# Computed values for crystals that contain niobium: mean nearest-neighbour distance and density

Below, the mean nearest-neighbour distance and density of 16 crystals that contain niobium are shown. These values were obtained from PBEsol calculations in CP2K. Unlike the other columns, the mean atomic mass is taken from the formula. No calculation is needed for it.

```
crystal       structure  mean nearest-neighbour distance (Å)  mean atomic mass (u)  density (g/cm³)
Nb2W3              Fmmm                                2.736                   147            15.02
NbTe4            P4/mcc                                2.896                   121             6.77
HfNbRu2Mo4       P4/mmm                                2.718                   107            11.44
Ba3SrTaNbSe9       P3m1                                2.719                    99             5.29
YNbNi2Sn2           R3m                                2.561                    89             7.63
La2NbCrGe6        P-3m1                                2.649                    86             7.21
Hf3NbN4           Pm-3m                                2.234                    86            12.74
NbW2Si3Ge3         I4mm                                2.659                    85             9.57
NbAs2              C2/m                                2.616                    81             7.46
NbMn               R-3m                                2.551                    74             8.53
Nb2MoSi4Ge2          Cm                                2.663                    60             6.70
NbSb2O6            Pbca                                2.043                    48             5.73
NbGaN2             P3m1                                1.993                    48             6.30
NbPF               Cmmm                                2.276                    48             4.92
NbSbO4             Pnna                                1.954                    46             5.57
NbO2           fluorite                                2.151                    42             6.77
```

- When the crystals are compared, a higher mean atomic mass is usually matched by a larger mean nearest-neighbour distance.
- One exception is Hf3NbN4 compared with Nb2MoSi4Ge2: Hf3NbN4 has the higher mean atomic mass of the two (86 u against 60 u), yet its mean nearest-neighbour distance is smaller (2.234 Å against 2.663 Å).
- A further exception is given by YNbNi2Sn2 and NbW2Si3Ge3. The mean atomic mass of YNbNi2Sn2 is higher, 89 u compared with 85 u. Its mean nearest-neighbour distance, however, is smaller: 2.561 Å for YNbNi2Sn2, 2.659 Å for NbW2Si3Ge3.
- At the top of the range in mean nearest-neighbour distance stands NbTe4, with 2.896 Å. At the bottom stands NbSbO4, with 1.954 Å.